Calculated values of minimum optical phonon frequency, volume per atom and shear modulus across crystals that contain magnesium

The table that follows reports the minimum optical phonon frequency, volume per atom and shear modulus of 10 crystals that contain magnesium, each calculated with PET-MAD-S 1.6 in UPET.

```
crystal              min. optical phonon at Γ (cm⁻¹)  volume per atom (Å³)  shear modulus (GPa)
MgHg4Se5 (I-4m2)                               19.16                29.072                 13.2
MgPb2TeSe2 (I4/mmm)                            27.23                28.468                 17.0
Mg2Sn2Te3S (Pmmm)                            -158.86                27.463                 29.3
SrMg2Al (P4/mmm)                              120.52                26.576                 19.5
MgHg3S4 (Amm2)                                 12.80                25.258                 13.8
Mg3Te2Se (C2/m)                                53.16                24.322                 33.8
MgHgS2 (P4/mmm)                                76.64                19.697                 33.0
MgAl (R-3m)                                   158.29                18.799                 30.7
Mg2B (rutile)                                  36.49                17.871                 31.5
Mg4TiN4 (P-43m)                               217.61                12.346                 82.8
```

There is a broad tendency for the shear modulus to be lower in crystals whose volume per atom is larger. An exception is Mg2Sn2Te3S: its volume per atom is larger than that of MgHg3S4 (27.463 Å³ against 25.258 Å³), yet its shear modulus is higher (29.3 GPa against 13.8 GPa). Among these crystals, Mg4TiN4 has the highest shear modulus at 82.8 GPa, while MgHg4Se5 has the lowest at 13.2 GPa. Where the table lists a negative phonon frequency, this should be read as an imaginary frequency, which means the structure is not stable in this form.